Below are the formation energies of 10 crystals of three elements. They were calculated, not measured. The method was PBE+D3(BJ), and the program was GPAW. Unlike the other columns, the mean atomic mass is fixed by the formula.

```json
[
  {"crystal": "In2AgAu2", "structure": "P3m1", "mean atomic mass (u)": 146, "formation energy (eV/atom)": 0.034},
  {"crystal": "PtSnTe4", "structure": "C2/m", "mean atomic mass (u)": 137, "formation energy (eV/atom)": -0.248},
  {"crystal": "GeSn2Se6", "structure": "R-3", "mean atomic mass (u)": 87, "formation energy (eV/atom)": -0.296},
  {"crystal": "Sn4Te3S5", "structure": "Cm", "mean atomic mass (u)": 85, "formation energy (eV/atom)": -0.343},
  {"crystal": "ReMo3S8", "structure": "Cm", "mean atomic mass (u)": 61, "formation energy (eV/atom)": -0.867},
  {"crystal": "TiNbS4", "structure": "P3m1", "mean atomic mass (u)": 45, "formation energy (eV/atom)": -1.287},
  {"crystal": "As5P3O12", "structure": "P1", "mean atomic mass (u)": 33, "formation energy (eV/atom)": -1.290},
  {"crystal": "TiCdCl6", "structure": "C2", "mean atomic mass (u)": 47, "formation energy (eV/atom)": -1.469},
  {"crystal": "CuSiO3", "structure": "Pmma", "mean atomic mass (u)": 28, "formation energy (eV/atom)": -1.747},
  {"crystal": "AsPF10", "structure": "P-1", "mean atomic mass (u)": 25, "formation energy (eV/atom)": -2.180}
]
```

No crystal in the table exceeds the formation energy of In2AgAu2, which is 0.034 eV/atom. None falls below that of AsPF10, which is −2.180 eV/atom. In most pairs of crystals, the one with the higher formation energy also has the higher mean atomic mass. An exception appears with TiNbS4 and TiCdCl6. With −1.287 eV/atom, TiNbS4 has the higher formation energy, while TiCdCl6 has −1.469 eV/atom. The mean atomic mass of TiNbS4, 45 u, is lower than the 47 u of TiCdCl6. Split the table into the 3 crystals that contain tin and the others. The mean formation energy is −0.296 eV/atom in the first group. It is −1.258 eV/atom in the second.